The table lists the surface energy and mean nearest-neighbour distance of 7 films that contain oxygen. All values were calculated with PET-MAD-S 1.6 in UPET 0.3.1.

| crystal | crystal structure | film | surface energy (J/m²) | mean nearest-neighbour distance (Å) |
|---|---|---|---|---|
| KClO3(010) | P2_1/m | 14.0 Å | 0.237 | 1.74 |
| LaCuO2(11-20) | R-3m | 5.7 Å | 0.892 | 1.92 |
| ZnO(10-10) | wurtzite | 8.5 Å | 1.090 | 1.90 |
| Sr2ZrTiO6(100) | I4/m | 5.6 Å | 1.101 | 2.02 |
| Ga2O3(0001) | R-3c | 4.5 Å | 1.266 | 1.82 |
| LiAlO2(001) | P4_12_12 | 6.3 Å | 1.792 | 1.73 |
| Co3Pd2PtO6(100) | C2/m | 6.3 Å | 2.671 | 1.83 |

No clear trend connects the surface energy with the mean nearest-neighbour distance in this set. For surface energy, Co3Pd2PtO6(100) stands at the top with 2.671 J/m². KClO3(010) stands at the bottom with 0.237 J/m².